## Computed density and volume per atom for crystals of space group P6/mmm that contain boron

For 8 crystals of space group P6/mmm that contain boron, we calculate the density and volume per atom with PBEsol, running the calculations in VASP, and collect the results in the table below. We take the mean atomic mass straight from each formula rather than from the calculations.

```
crystal  density (g/cm³)  mean atomic mass (u)  volume per atom (Å³)
LaRh3B2              9.7                 78.21                  13.3
YbRu3B2             10.8                 82.98                  12.8
LuRh3B2             11.0                 84.22                  12.7
AgB2                 7.0                 43.16                  10.3
ZrNbB4               6.6                 37.90                   9.6
WB2                 13.1                 68.49                   8.7
TiB2                 4.6                 23.16                   8.4
BeB2                 2.4                 10.21                   7.0
```

- Where the volume per atom is larger, the mean atomic mass tends to be higher too.
- Compare LaRh3B2 with LuRh3B2. The volume per atom is larger for LaRh3B2, 13.3 Å³ against 12.7 Å³, and still the mean atomic mass of LaRh3B2 is lower: 78.21 u against 84.22 u.
- No crystal here has a volume per atom above that of LaRh3B2, 13.3 Å³, and none falls below that of BeB2, 7.0 Å³.